The table below lists the electron affinity and mean nearest-neighbour distance of 9 films with (010) faces, all of which were calculated with PBEsol in GPAW.

| crystal | crystal structure | film | electron affinity (eV) | mean nearest-neighbour distance (Å) |
|---|---|---|---|---|
| AlIn2P3(010) | Imm2 | 12.2 Å | 4.1 | 2.42 |
| Ge2TeS(010) | Cm | 13.9 Å | 4.1 | 2.54 |
| ZrHfO4(010) | – | 7 Å, O at the surface | 2.4 | 2.01 |
| Y4InN5(010) | Immm | 7.3 Å | 2.8 | 2.34 |
| Cd2SbAs(010) | – | 8 Å, Sb at the surface | 3.9 | 2.62 |
| Zn2SeS(010) | Cm | 3.9 Å | 3.2 | 2.27 |
| AlB2N3(010) | Cc | 8.0 Å | 2.9 | 1.51 |
| RbK2Cl3(010) | Immm | 6.4 Å | 1.2 | 3.11 |
| ZnCdSe2(010) | Pmc2_1 | 14.4 Å | 4.3 | 2.48 |

The mean nearest-neighbour distance ranges from 1.51 Å for AlB2N3(010) up to 3.11 Å for RbK2Cl3(010). Within this set, the mean nearest-neighbour distance does not follow the electron affinity in any recognisable way.